The 15 crystals of space group R-3m below are listed with their longitudinal speed of sound, transverse speed of sound, minimum direct gap and elastic constant C12, computed by PBEsol in VASP.

```
crystal     longitudinal speed of sound (km/s)  transverse speed of sound (km/s)  minimum direct gap (eV)  C12 (GPa)
Ca2AsBr                                    4.2                               2.4                    1.499       22.2
Al3GaH12                                   7.1                               4.6                    3.054       12.7
LiAu3O2                                    3.1                               0.9                    0.980       94.6
SrHfN2                                     6.2                               3.8                    0.732       83.5
Al4InN5                                    9.5                               5.8                    3.229      127.9
AuIrS2                                     4.3                               2.0                    1.348       78.5
CsInS2                                     3.9                               2.1                    1.957       35.3
Si5PbN8                                    9.3                               5.7                    1.036      132.3
Pb2TeS                                     3.3                               1.9                    0.423       27.4
Ga3InCd2O8                                 5.9                               2.8                    1.399      114.0
K4PdPt                                     2.6                               1.4                    0.911        9.6
Zn2Al3GaO8                                 8.1                               4.4                    3.551      126.8
Cs2ZnS2O6                                  3.6                               2.1                    4.203       52.8
Cs2Ge2O3                                   3.5                               2.1                    0.928       25.9
MgPbN2                                     5.5                               3.3                    0.518       82.5
```

No crystal in the table exceeds Al4InN5 in longitudinal speed of sound (9.5 km/s), and none falls below K4PdPt (2.6 km/s). A higher longitudinal speed of sound mostly goes with a higher transverse speed of sound in these crystals. A deviation: AuIrS2 has longitudinal speed of sound 4.3 km/s and transverse speed of sound 2.0 km/s, while CsInS2 has longitudinal speed of sound 3.9 km/s and transverse speed of sound 2.1 km/s. Although the longitudinal speed of sound of AuIrS2 is higher, its transverse speed of sound is lower. Within the table, the 3 crystals that contain aluminium show a mean longitudinal speed of sound of 8.2 km/s, compared with 4.6 km/s for those that do not.